Listed are 8 crystals of two elements. For each, Fermi velocity, formation energy and density were calculated with WC, using SIESTA 5.4.2.

```
crystal               mean Fermi velocity (×10⁵ m/s)  formation energy (eV/atom)  density (g/cm³)
AlAs (rock salt)                                7.45                      -0.262            4.576
Zn2Si (antifluorite)                           10.36                       0.173            5.348
LiPd (R-3m)                                     7.49                      -0.414            6.944
MoP (rock salt)                                 3.83                      -0.062            7.050
MoP (NiAs type)                                 5.86                      -0.686            7.356
CoCu (CsCl type)                                3.20                       0.284            9.272
Ta3Ag (Cu3Au type)                              3.74                       0.269           15.471
AgW3 (Cmmm)                                     5.29                       0.318           16.992
```

A higher Fermi velocity mostly goes with a lower density. One exception: Fermi velocity is 5.29 ×10⁵ m/s for AgW3 and 3.20 ×10⁵ m/s for CoCu, while density is 16.992 g/cm³ for AgW3 and 9.272 g/cm³ for CoCu, so the density of AgW3 is higher despite its higher Fermi velocity. The largest value of density belongs to AgW3 (16.992 g/cm³), the smallest to AlAs (4.576 g/cm³).